I ran PBE calculations in GPAW for 11 germanium vacancies. The table gives their maximum atomic spin moment and defect formation energy.

| crystal | crystal structure | defect | max. spin moment of an atom (μB) | defect formation energy (eV) |
|---|---|---|---|---|
| LaMn2Ge2 | I4/mmm | Ge vacancy, cell of 24 atoms | 2.75 | 3.0 |
| MgZnGeO4 | I2_12_12_1 | Ge vacancy, cell of 27 atoms | 0.48 | 11.0 |
| Ge2N2O | Cmc2_1 | Ge vacancy, cell of 29 atoms | 0.44 | 9.5 |
| HfGeO4 | I4_1/a | Ge vacancy, cell of 23 atoms | 0.43 | 10.6 |
| ZnCdGe2O6 | R3 | Ge vacancy (site 1 of 2), cell of 39 atoms | 0.32 | 9.6 |
| Ge3N4 | P31c | Ge vacancy (site 2 of 2), cell of 27 atoms | 0.32 | 9.0 |
| Ge5SnN8 | F-43m | Ge vacancy (6-fold site), cell of 27 atoms | 0.23 | 7.4 |
| Si3Ge3N8 | R-3m | Ge vacancy (6-fold site), cell of 27 atoms | 0.21 | 6.9 |
| SiGe11 | Cm | Ge vacancy (site 2 of 11), cell of 23 atoms | 0.01 | 2.2 |
| SiGe2 | P3m1 | Ge vacancy (site 8 of 8), cell of 35 atoms | 0.01 | 2.1 |
| Si4Ge3Sn | Pm | Ge vacancy (site 1 of 3), +0.75% biaxial strain in the (100) plane, cell of 31 atoms | 0.00 | 1.6 |

For maximum atomic spin moment, the Ge vacancy in LaMn2Ge2 is at the top with 2.75 μB. The Ge vacancy in Si4Ge3Sn is at the bottom with 0.00 μB. Crystals with a higher defect formation energy mostly have a larger maximum atomic spin moment as well. It is a tendency, not a strict rule. The Ge vacancy in ZnCdGe2O6 and the Ge vacancy in LaMn2Ge2 go against this. The Ge vacancy in ZnCdGe2O6 has the higher defect formation energy, 9.6 eV against 3.0 eV. Yet its maximum atomic spin moment is smaller, 0.32 μB against 2.75 μB.

The defects are neutral. Their energies are for atoms exchanged with the pure elements.